# Exercise on crystals that contain tin: formation energy and effective electron mass

For this exercise we calculated the formation energy and effective electron mass of 11 crystals that contain tin with PBE, using VASP, and collected the results in the table.

```
crystal     structure  formation energy (eV/atom)  electron mass (mₑ)
CsSnI3         P4/mbm                       -1.07               0.124
MgSn2PbO6          R3                       -1.71               0.681
Ba3Ti2SnO9     P4/mmm                       -2.77               0.663
K2SnI3Br3        Fmm2                       -1.10               0.272
K2SnPbBr6      P4/mmm                       -1.24               0.181
FeSnF4           Cmmm                       -2.04               0.791
Zr2SnPbO6        Pmm2                       -2.47               0.363
Hf2Sn2S5O3         Cm                       -1.38               0.282
CdSnO3            R-3                       -1.43               0.157
LaTaSn2O6         R-3                       -2.31               0.457
ZrGeSn2O8         I-4                       -2.00               0.268
```

Compare the formation energy with the effective electron mass: where the first is higher, the second is usually smaller. A counterexample is found in MgSn2PbO6 and Zr2SnPbO6: -1.71 eV/atom against -2.47 eV/atom in formation energy, so MgSn2PbO6 has the higher formation energy, but 0.681 mₑ against 0.363 mₑ in effective electron mass, so its effective electron mass is larger.

Compare also K2SnI3Br3 with CdSnO3. With -1.10 eV/atom against -1.43 eV/atom, K2SnI3Br3 has the higher formation energy, while its effective electron mass is larger: 0.272 mₑ for K2SnI3Br3 and 0.157 mₑ for CdSnO3. The formation energy ranges from -2.77 eV/atom for Ba3Ti2SnO9 to -1.07 eV/atom for CsSnI3.

These results do not establish that each crystal can be made. Some of the structures here exist only on paper.